## Calculated values: energy above the bulk, mean nearest-neighbour distance, minimum direct gap and layer spacing of sheets that contain tellurium

For 9 sheets that contain tellurium, the table gives the energy above the bulk, mean nearest-neighbour distance, minimum direct gap and layer spacing as calculated with rev-vdW-DF2 in CP2K.

```
crystal,form,energy above the bulk (J/m²),mean nearest-neighbour distance (Å),minimum direct gap (eV),layer spacing (Å)
In2TeSe,3 layers,0.26,2.7831,0.556,8.67
WTe2,3 layers,0.38,2.7574,0.964,7.15
Bi2TeSe2,3 layers,0.40,2.9955,0.536,9.79
WTeSe,2 layers,0.39,2.6289,0.717,6.88
SnBiSbTe4,2 layers,0.36,3.1342,0.461,14.10
SnSb2Te4,2 layers,0.39,3.1098,0.379,14.06
MoTe2,3 layers,0.38,2.7544,0.982,7.13
W2Te3S,2 layers,0.34,2.5812,0.970,7.20
BiSbTe3,3 layers,0.37,3.1154,0.377,10.37
```

The energy above the bulk ranges from 0.26 J/m² for In2TeSe to 0.40 J/m² for Bi2TeSe2. The data show no clear connection between the energy above the bulk and the layer spacing.